### Calculated distance to the site's neighbours and change in volume per atom for point defects in crystals that contain aluminium

This table reports the distance to the site's neighbours and change in volume per atom of 14 point defects in crystals that contain aluminium, calculated with SevenNet-0 using SevenNet 0.13.0.

| crystal | crystal structure | defect | mean distance to neighbours (Å) | change in volume (%) |
|---|---|---|---|---|
| Al2FeF9 | P-3m1 | 16.7% Sn | 1.9837 | 5.7 |
| AlGa2N3 | Cm | 8.33% S | 2.2688 | 5.5 |
| Al2Ga3In3N8 | Cm | Pb-doped, cell of 32 atoms | 2.2368 | 3.5 |
| AlBPN | P3m1 | Zn-doped, cell of 36 atoms | 2.1973 | 2.5 |
| Al2Ga2InAs5 | R3m | Sn-doped, cell of 30 atoms | 2.6890 | 1.8 |
| Al2InAsP2 | P3m1 | 12.5% Se | 2.6023 | 1.4 |
| Cr2AlB2 | Cmmm | Cd-doped, +1% biaxial strain in the (100) plane, cell of 25 atoms | 2.3467 | 1.1 |
| AlIn5N6 | Cm | Hg-doped, cell of 36 atoms | 2.3153 | 0.9 |
| Al2GaN3 | P3m1 | 4.17% C | 1.9326 | 0.6 |
| AlSb | Cmc2_1 | 12.5% Te, +0.5% biaxial strain in the (11-20) plane | 2.7688 | 0.4 |
| ScAlIn2N4 | P2/m | Sn-doped, −1% biaxial strain in the (001) plane, cell of 32 atoms | 2.2229 | 0.2 |
| ZrAlCu | Imma | 12.5% Hf | 3.0596 | −0.3 |
| GaAlN2 | P3m1 | Si-doped, cell of 36 atoms | 1.7904 | −0.6 |
| AlGa2In2P5 | R3m | Ti-doped, cell of 30 atoms | 2.3779 | −1.3 |

The smallest distance to the site's neighbours is found for Si-doped GaAlN2 (1.7904 Å), the largest distance to the site's neighbours for ZrAlCu with 12.5% Hf (3.0596 Å). Comparing the change in volume per atom with the distance to the site's neighbours across the table reveals no systematic trend. Averaged over the 7 entries that contain nitrogen, the distance to the site's neighbours is 2.1377 Å, whereas the remaining crystals average 2.5469 Å.